The table lists the minimum direct gap and ionisation energy of 9 films that contain antimony, as calculated with revPBE in GPAW 26.7.0. Before these calculations, the structures were relaxed with PBEsol.

| crystal | crystal structure | film | minimum direct gap (eV) | ionisation energy (eV) |
|---|---|---|---|---|
| Na3Sb(10-11) | P6_3/mmc | 8.3 Å | 0.4 | 2.650 |
| In3Sb2As(11-20) | P3m1 | 6.8 Å | 0.6 | 4.480 |
| Ga2SbAs(11-20) | R3m | 8.3 Å | 1.1 | 4.515 |
| Ga2InSbP2(11-20) | P3m1 | 6.1 Å | 0.3 | 4.784 |
| AlGaSbP(11-20) | R3m | 8.2 Å | 1.2 | 4.941 |
| In3SbP2(11-20) | P3m1 | 4.3 Å | 1.9 | 4.966 |
| Al2SbP(11-20) | P3m1 | 8.2 Å | 1.3 | 5.036 |
| Al6SbAs5(10-10) | P31m | 18.3 Å | 1.5 | 5.052 |
| Al3SbAsP(010) | Cm | 8.2 Å | 1.3 | 5.106 |

The largest minimum direct gap in the table is found for In3SbP2(11-20) (1.9 eV), the smallest for Ga2InSbP2(11-20) (0.3 eV). Crystals with a larger minimum direct gap mostly have a higher ionisation energy as well. One exception is given by In3SbP2(11-20) and Al3SbAsP(010), with values of minimum direct gap of 1.9 eV and 1.3 eV and values of ionisation energy of 4.966 eV and 5.106 eV. Here the crystal with the larger minimum direct gap, In3SbP2(11-20), has the lower ionisation energy. A mean minimum direct gap of 1.3 eV is found for the 4 crystals that contain aluminium. For the others, the mean is 0.9 eV.